Calculations with rev-vdW-DF2 in VASP 6.6.1 gave the mean nearest-neighbour distance and formation energy of 11 crystals that contain tantalum shown in the table. Mean atomic mass is derived from the formula, not from the calculations.

```
crystal     structure  mean atomic mass (u)  mean nearest-neighbour distance (Å)  formation energy (eV/atom)
TaSiC2           Pmm2                    58                                1.823                      0.4336
TaSi4Ge2C3        R3m                    47                                2.098                      0.0982
TaN         NiAs type                    97                                2.211                     -1.2520
TaWMo2S8         Imm2                    68                                2.421                     -1.0536
TaWS4           P-6m2                    82                                2.445                     -1.0685
TaSn2S6         P-3m1                    68                                2.549                     -0.6946
TaMoSe4            Cm                    99                                2.563                     -0.7389
TaNbW2Se8        Pmm2                   106                                2.572                     -0.6853
HfTaSe4         P-3m1                   113                                2.639                     -1.0434
ZrTaSnSe6        P3m1                    96                                2.678                     -0.7950
TaMoTe4            Pm                   131                                2.748                     -0.2810
```

The highest formation energy in the table is that of TaSiC2 (0.4336 eV/atom), the lowest that of TaN (-1.2520 eV/atom). There is no evident relation between mean atomic mass and formation energy among these crystals.